For 13 films that contain gallium, the mean nearest-neighbour distance, band gap and surface energy were calculated in GPAW at the PBE level and are listed below.

| crystal | crystal structure | film | mean nearest-neighbour distance (Å) | band gap (eV) | surface energy (J/m²) |
|---|---|---|---|---|---|
| GaInBi2(001) | P4_2/nmc | 4.9 Å | 3.041 | 0.00 | 0.20 |
| Hf2Ga(101) | I4/mcm | 10.4 Å | 2.777 | 0.00 | 1.80 |
| Li3GaIn(11-20) | R3m | 11.5 Å | 2.750 | 0.00 | 0.68 |
| TaNbGa6(110) | Cmme | 11.5 Å | 2.663 | 0.00 | 1.21 |
| CaGa2GeTe(11-20) | P6_3mc | 4.2 Å | 2.640 | 0.67 | 0.49 |
| BaGa2As2(010) | P2_1/c | 5.1 Å | 2.596 | 0.73 | 0.58 |
| LiGaAsI(11-20) | R3m | 12.4 Å | 2.565 | 1.10 | 0.32 |
| Ga2SbAs(11-20) | R3m | 8.5 Å | 2.534 | 0.79 | 0.44 |
| GaInAs2(11-20) | R3m | 6.3 Å | 2.533 | 0.46 | 0.50 |
| AlGaSbAs(11-20) | P3m1 | 8.4 Å | 2.514 | 1.05 | 0.44 |
| AlGa4As5(100) | I-4 | 18.2 Å | 2.504 | 0.82 | 0.88 |
| AlGa2As3(11-20) | P3m1 | 8.1 Å | 2.472 | 1.12 | 0.60 |
| Al2GaAs3(100) | Imm2 | 4.1 Å | 2.423 | 1.83 | 0.53 |

As a general tendency, a larger mean nearest-neighbour distance goes with a smaller band gap in this table. One exception: BaGa2As2(010) has the larger mean nearest-neighbour distance (2.596 Å against 2.533 Å for GaInAs2(11-20)), yet its band gap (0.73 eV) is larger than that of GaInAs2(11-20) (0.46 eV).

LiGaAsI(11-20) and AlGa4As5(100) form a further exception. LiGaAsI(11-20) has the larger mean nearest-neighbour distance (2.565 Å against 2.504 Å), yet its band gap (1.10 eV) is larger than that of AlGa4As5(100) (0.82 eV). Mean nearest-neighbour distance ranges from 2.423 Å for Al2GaAs3(100) up to 3.041 Å for GaInBi2(001).